Using UPET 0.3.1 at the PET-OMat-S level, we computed the transverse speed of sound and longitudinal speed of sound of 15 crystals of space group Amm2. The table collects these results.

| crystal | transverse speed of sound (km/s) | longitudinal speed of sound (km/s) |
|---|---|---|
| Na6SbPTe8 | 1.1 | 2.4 |
| SrTiZnNi2 | 1.9 | 3.7 |
| Zn3GaNi3As | 1.9 | 4.4 |
| Ca2AuGe | 2.0 | 3.6 |
| Mg7ZnTe2Se6 | 2.1 | 4.2 |
| ZrCo2WO8 | 2.2 | 4.0 |
| MgZnCd2O4 | 2.4 | 5.2 |
| Ni2BC | 2.9 | 6.4 |
| KHf2BiO6 | 2.9 | 5.3 |
| Al3NiCuRh | 3.1 | 6.0 |
| MnFeCoNi9 | 3.2 | 5.9 |
| Hf3Nb3B4 | 3.3 | 5.7 |
| TiWSi2Ge2 | 3.6 | 5.9 |
| TaWMoP3 | 3.6 | 6.1 |
| Ta2WMoN4 | 3.7 | 6.6 |

The transverse speed of sound ranges from 1.1 km/s for Na6SbPTe8 to 3.7 km/s for Ta2WMoN4. Compare the transverse speed of sound with the longitudinal speed of sound: where one is higher, the other is usually higher too. The tendency does not hold for Hf3Nb3B4 and Ni2BC. The transverse speed of sound of Hf3Nb3B4 is higher, 3.3 km/s against 2.9 km/s, but its longitudinal speed of sound, 5.7 km/s, is lower than that of Ni2BC, 6.4 km/s. Among the crystals that contain tungsten, 4 in number, the transverse speed of sound averages 3.3 km/s. The other crystals average 2.4 km/s.